**Crystals that contain niobium, volume per atom and density**

The 7 crystals that contain niobium in the table are listed with their volume per atom and density. These were obtained from calculations with SevenNet-l3i5 in SevenNet 0.13.0. Mean atomic masses are obtained from the formulas, independently of any calculation.

| crystal | structure | volume per atom (Å³) | density (g/cm³) | mean atomic mass (u) |
|---|---|---|---|---|
| TiNbSn2O6 | P4/mmm | 13.1 | 6.016 | 47.42 |
| TiNbCu2 | P2/m | 14.7 | 7.589 | 66.97 |
| NbAs | rock salt | 18.2 | 7.663 | 83.91 |
| Sc2TaNbFe2Ru2 | P4mm | 15.5 | 9.051 | 84.70 |
| TaNbCN | P3m1 | 11.4 | 10.939 | 74.97 |
| Nb3Os | Pm-3n | 17.4 | 11.211 | 117.24 |
| NbIr | Pmma | 16.3 | 14.553 | 142.56 |

Crystals with a higher mean atomic mass mostly have a higher density as well. An exception: NbAs, with a higher mean atomic mass than TaNbCN (83.91 u against 74.97 u), has a density of 7.663 g/cm³, which is lower than the 10.939 g/cm³ of TaNbCN. The lower density of NbAs comes from the room its atoms occupy (18.2 Å³ per atom, against 11.4 Å³ for TaNbCN). Its mean atomic mass is higher, but density is mean atomic mass divided by volume per atom, and here the volume ratio is the greater.